## Table of bulk modulus, Debye temperature and mean nearest-neighbour distance for crystals that contain oxygen

For 6 crystals that contain oxygen, we calculated the bulk modulus, Debye temperature and mean nearest-neighbour distance with PET-OMAD-S in UPET, and the results are listed in the table.

```
crystal    structure  bulk modulus (GPa)  elastic Debye temperature (K)  mean nearest-neighbour distance (Å)
Ca4SeO3        Pm-3m                  81                         521.03                                2.575
AgW2O6         Fm-3m                 235                         505.46                                2.014
V2O5            Pmmn                  49                         396.09                                1.688
LiW2O6         Fm-3m                 230                         581.07                                2.005
Sr2CaV2O7       Amm2                 161                         588.87                                2.051
WO3             Cmcm                 165                         435.86                                1.817
```

The highest Debye temperature in the table belongs to Sr2CaV2O7, at 588.87 K, and the lowest to V2O5, at 396.09 K. A larger mean nearest-neighbour distance usually goes with a higher Debye temperature in this table. This is a tendency, and it has exceptions. The tendency does not hold everywhere. Take Ca4SeO3 and LiW2O6: Ca4SeO3 has the larger mean nearest-neighbour distance, 2.575 Å against 2.005 Å, but its Debye temperature of 521.03 K is lower than the 581.07 K of LiW2O6.